This table gives calculated values of the substitution energy, distance to the site's neighbours and change in volume per atom for 12 point defects in crystals that contain germanium. All values come from PBEsol calculations run in GPAW 26.7.0.

```
crystal    crystal structure                      defect  substitution energy (eV)  mean distance to neighbours (Å)  change in volume (%)
Sr3Ge2As4             P2_1/c   S-doped, cell of 36 atoms                    −0.980                            2.475                −0.769
Si2GeC                   R3m  As-doped, cell of 32 atoms                    −0.372                            2.417                 6.202
Si2Ge3Sn              Pmn2_1  Al-doped, cell of 24 atoms                     0.205                            2.465                 0.968
Co4Si3Ge                  R3  Ru-doped, cell of 32 atoms                     0.274                            2.594                 1.469
Si5GeSn2                Cmm2  As-doped, cell of 32 atoms                     0.276                            2.564                 0.487
Si5Ge7                    R3   P-doped, cell of 24 atoms                     0.290                            2.382                −0.182
Si9Ge                    I-4  As-doped, cell of 40 atoms                     0.368                            2.433                −0.288
Si3Ge5                  P3m1  Al-doped, cell of 32 atoms                     0.470                            2.434                 0.298
Si5Ge3                  P3m1  Al-doped, cell of 32 atoms                     0.582                            2.428                 0.316
Si7Ge                     Cm   B-doped, cell of 32 atoms                     0.617                            2.054                −2.970
Si14GeSn               P-42m  Sb-doped, cell of 32 atoms                     0.742                            2.588                 1.370
RuGe                   P2_13  Os-doped, cell of 32 atoms                     0.743                            2.770                 0.187
```

Of all crystals in the table, Os-doped RuGe has the highest substitution energy (0.743 eV), and S-doped Sr3Ge2As4 has the lowest substitution energy (−0.980 eV). In this table, the change in volume per atom and the substitution energy show no clear relation.

The defect energies are for neutral defects, with atoms exchanged with the pure elements.